Here we collect calculated density, mean nearest-neighbour distance and minimum direct gap for 20 crystals of four elements. The calculations used PBEsol and were run in SIESTA 5.4.2.

```
crystal	density (g/cm³)	mean nearest-neighbour distance (Å)	minimum direct gap (eV)
Cs2CuAsBr6 (Fm-3m)	4.889	2.857	1.28
AlGaInSb3 (Cm)	5.152	2.688	0.27
K2TiSb2S6 (P-3)	3.347	2.629	0.71
ZnAl4CdSe8 (C2)	4.408	2.439	2.15
Zn8Te3Se3S2 (Pm)	5.326	2.420	0.79
MgZn4CdS6 (R3m)	3.871	2.362	1.75
CaZrSO2 (P4/mmm)	3.797	2.313	2.45
Zn2AlCuS4 (I-42m)	3.821	2.296	1.92
Ba2LaSbO6 (Fm-3m)	6.455	2.258	3.83
SrLaInO4 (I4mm)	6.289	2.174	3.55
Ba2LaTaO6 (C2/m)	7.203	2.172	3.68
Ba2CaWO6 (I4/m)	6.735	2.137	2.85
Ba2HfTiO6 (P4mm)	7.301	2.137	2.46
Ba2CaMoO6 (I4/m)	5.780	2.132	2.15
Sr2NbBiO6 (Pmm2)	5.738	2.090	1.99
Sr2TaAlO6 (R-3)	6.758	2.087	3.58
CdWPb2O6 (Imm2)	9.176	2.049	2.61
Na3TaNb2O9 (Cm)	5.202	2.043	2.25
KZr2AlO6 (Amm2)	3.205	1.968	3.59
LiSiBO4 (I-4)	2.749	1.577	7.05
```

The mean nearest-neighbour distance is largest for Cs2CuAsBr6 (2.857 Å) and smallest for LiSiBO4 (1.577 Å). Crystals with a larger minimum direct gap mostly have a smaller mean nearest-neighbour distance, though this is a tendency and not a strict rule. Ba2LaSbO6 and Na3TaNb2O9 go against this trend. Ba2LaSbO6 has the larger minimum direct gap of the two (3.83 eV against 2.25 eV), yet its mean nearest-neighbour distance (2.258 Å) is larger than that of Na3TaNb2O9 (2.043 Å).